# Calculated minimum optical phonon frequency, maximum zone-centre phonon frequency without LO shift and density of crystals that contain phosphorus

We calculated the minimum optical phonon frequency, maximum zone-centre phonon frequency without LO shift and density of 12 crystals that contain phosphorus with PET-OMat-S, using UPET, and collected the results in the table.

| crystal | structure | min. optical phonon at Γ (cm⁻¹) | max. phonon at Γ, no LO shift (cm⁻¹) | density (g/cm³) |
|---|---|---|---|---|
| Si3P2N2 | P2_1/m | 99 | 972.18 | 2.78 |
| GaB2PN2 | I-4m2 | 217 | 880.97 | 4.27 |
| Al2GaPN2 | P2_1 | 140 | 648.21 | 3.71 |
| La2MgP2Te | P-6m2 | 33 | 485.53 | 3.95 |
| Re3P | I-42m | 17 | 463.83 | 17.22 |
| TaNbMo2P4 | Imm2 | 156 | 429.54 | 8.03 |
| Al2GaIn2P5 | C2 | 86 | 419.98 | 3.69 |
| AlGa2AuP4 | Pm | 61 | 419.41 | 4.79 |
| LiNd2AgP4 | P-4m2 | -267 | 397.99 | 5.65 |
| TaMnP | P4/nmm | 99 | 393.42 | 11.11 |
| ZrMoP2 | Imm2 | 158 | 370.29 | 6.30 |
| AgGe2BiP4 | I-4 | 45 | 341.95 | 5.08 |

Start with the extremes: the minimum optical phonon frequency is highest for GaB2PN2, at 217 cm⁻¹, and lowest for LiNd2AgP4, at -267 cm⁻¹. There is no clear tendency between maximum zone-centre phonon frequency without LO shift and minimum optical phonon frequency among these crystals. Mean minimum optical phonon frequency: 152 cm⁻¹ for the 3 crystals that contain nitrogen, 43 cm⁻¹ for all others. With 397.99 cm⁻¹ and 393.42 cm⁻¹, LiNd2AgP4 and TaMnP are close in maximum zone-centre phonon frequency without LO shift, yet their minimum optical phonon frequency is quite different, -267 cm⁻¹ and 99 cm⁻¹.

A negative value in this phonon table marks an imaginary frequency, and an imaginary frequency means the structure is unstable in this form.